### Computed distance to the site's neighbours and change in volume per atom of point defects in crystals that contain titanium

The table lists the distance to the site's neighbours and change in volume per atom of 10 point defects in crystals that contain titanium. All values were calculated with SevenNet-l3i5+D3(BJ) in SevenNet 0.13.0.

| crystal | crystal structure | defect | mean distance to neighbours (Å) | change in volume (%) |
|---|---|---|---|---|
| TiSnSe4 | P3m1 | Cl-doped, cell of 24 atoms | 2.640 | 0.5 |
| PbTiO3 | P4mm | 12.5% Bi | 2.558 | -1.3 |
| Y2Ti2O7 | Fd-3m | S-doped, cell of 44 atoms | 2.485 | 5.2 |
| TiS2 | I4_1/amd | Nb-doped, cell of 24 atoms | 2.457 | -0.2 |
| HfTiCl8 | P2 | S-doped, cell of 30 atoms | 2.391 | -1.0 |
| Ti2SiGeO8 | Immm | Er-doped, cell of 36 atoms | 2.139 | 3.4 |
| HfTiO4 | Cm | 25% Nb | 2.050 | 2.1 |
| SrTi2PbO6 | Pmm2 | 8.33% N | 1.992 | -0.3 |
| CaTiO3 | Pnma | 12.5% Ta | 1.985 | 1.4 |
| Sr2TiMnO6 | Fm-3m | N-doped, cell of 40 atoms | 1.944 | 0.5 |

The largest distance to the site's neighbours in the table belonged to Cl-doped TiSnSe4 (2.640 Å), the smallest to N-doped Sr2TiMnO6 (1.944 Å). Knowing the change in volume per atom of a crystal here gave no clear indication of its distance to the site's neighbours. The mean distance to the site's neighbours was 2.165 Å for the 7 crystals that contain oxygen and 2.496 Å for the rest.